# Crystals of three elements: volume per atom and minimum direct gap

This brief covers 9 crystals of three elements. For each, it gives volume per atom and minimum direct gap. The values come from WC calculations run in ABINIT 10.8.3.

| crystal | structure | volume per atom (Å³) | minimum direct gap (eV) |
|---|---|---|---|
| Rb2PtCl6 | Fm-3m | 28.2 | 1.86 |
| CsBr2F | P4/mmm | 33.1 | 1.80 |
| BaHgF4 | R-3m | 16.8 | 2.41 |
| KLiSe | P4/nmm | 24.0 | 2.58 |
| BaTiO3 | cubic perovskite | 12.6 | 1.87 |
| Cs2PdBr6 | Fm-3m | 33.1 | 0.66 |
| KTaO3 | cubic perovskite | 12.7 | 2.72 |
| Al2SbAs | P3m1 | 25.9 | 0.28 |
| CsPbBr3 | cubic perovskite | 41.1 | 1.48 |

The largest minimum direct gap belongs to KTaO3, at 2.72 eV. The smallest belongs to Al2SbAs, at 0.28 eV. Sorting by minimum direct gap roughly reverses the order by volume per atom. The crystals with a larger minimum direct gap mostly show a smaller volume per atom. CsBr2F goes against this trend. Its minimum direct gap is larger than that of Al2SbAs, 1.80 eV against 0.28 eV. Yet its volume per atom is larger, 33.1 Å³ against 25.9 Å³. Another departure involves KLiSe and BaTiO3. With 2.58 eV, KLiSe exceeds the 1.87 eV of BaTiO3 in minimum direct gap. The volume per atom of KLiSe still does not follow. At 24.0 Å³, it is larger than the 12.6 Å³ of BaTiO3. Rb2PtCl6 and BaTiO3 have nearly the same minimum direct gap: 1.86 eV and 1.87 eV. Their volumes per atom differ clearly: 28.2 Å³ and 12.6 Å³.